r2SCAN calculations performed in GPAW 26.7.0 provide the gap between filled and empty levels and substitution energy of the 10 selenium-doped crystals that contain tellurium collected here.

| crystal | crystal structure | defect | gap between filled and empty levels (eV) | substitution energy (eV) |
|---|---|---|---|---|
| ZnTe | zinc blende | Se-doped, cell of 32 atoms | 1.7 | -0.4 |
| Cd5Te4S | R3m | Se-doped, cell of 30 atoms | 0.7 | -0.4 |
| Pb3TeS2 | P-3m1 | Se-doped, cell of 24 atoms | 0.5 | -0.4 |
| GeSnTeS | R3m | Se-doped, cell of 28 atoms | 0.6 | -0.3 |
| PbTe | rock salt | Se-doped, cell of 32 atoms | 0.8 | -0.2 |
| NbAu3Te4 | P-43m | Se-doped, cell of 32 atoms | 1.2 | -0.2 |
| Rb2Te | antifluorite | Se-doped, cell of 24 atoms | 2.2 | -0.1 |
| Sn2TeS | R-3m | Se-doped, cell of 28 atoms | 0.0 | 0.0 |
| MgZn5Te3S3 | P3m1 | Se-doped, cell of 36 atoms | 1.0 | 0.1 |
| Cu3TeS3Cl | R3m | Se-doped, cell of 32 atoms | 0.0 | 1.7 |

The substitution energy shows no systematic dependence on the gap between filled and empty levels for these crystals. Averaged over the 6 crystals that contain sulfur, the gap between filled and empty levels is 0.5 eV. For the remaining crystals the mean is 1.5 eV. All defects considered are neutral. Their energies are given for exchange of atoms with the pure elements.